Table of band gap, density and maximum zone-centre phonon frequency without LO shift for crystals of space group Amm2

This entry collects band gap, density and maximum zone-centre phonon frequency without LO shift of 18 crystals of space group Amm2, each obtained with PBEsol in GPAW.

```
crystal     band gap (eV)  density (g/cm³)  max. phonon at Γ, no LO shift (cm⁻¹)
SiC                  0.23             3.05                                889.73
BaSrZr2O6            3.23             5.84                                763.94
GeSnO3               1.32             6.00                                707.08
TaNbB2               0.00            11.01                                622.72
MgZn2CdO4            0.66             5.14                                573.01
Zn3CdO4              0.27             5.79                                571.98
BaTiO3               2.07             6.06                                517.76
Na5LiS6              0.56             2.07                                475.41
W2Si3Ge              0.00            10.53                                422.53
Al2In2SbP3           0.56             4.18                                414.41
Al4As3P              1.19             3.38                                400.55
Ga3AlAs4             0.63             4.83                                361.12
Zn3CdS4              1.76             4.20                                347.74
Al3InSb4             0.84             4.68                                322.81
In4As3P              0.00             5.43                                297.85
HfTiGe2              0.00             9.09                                274.47
Ga3InSbAs3           0.00             5.43                                254.33
In2IBr               0.65             5.60                                 97.31
```

The maximum zone-centre phonon frequency without LO shift ranges from 97.31 cm⁻¹ for In2IBr to 889.73 cm⁻¹ for SiC. No clear link between maximum zone-centre phonon frequency without LO shift and band gap appears among these crystals. The 5 crystals that contain indium have a mean maximum zone-centre phonon frequency without LO shift of 277.34 cm⁻¹, the others one of 532.93 cm⁻¹.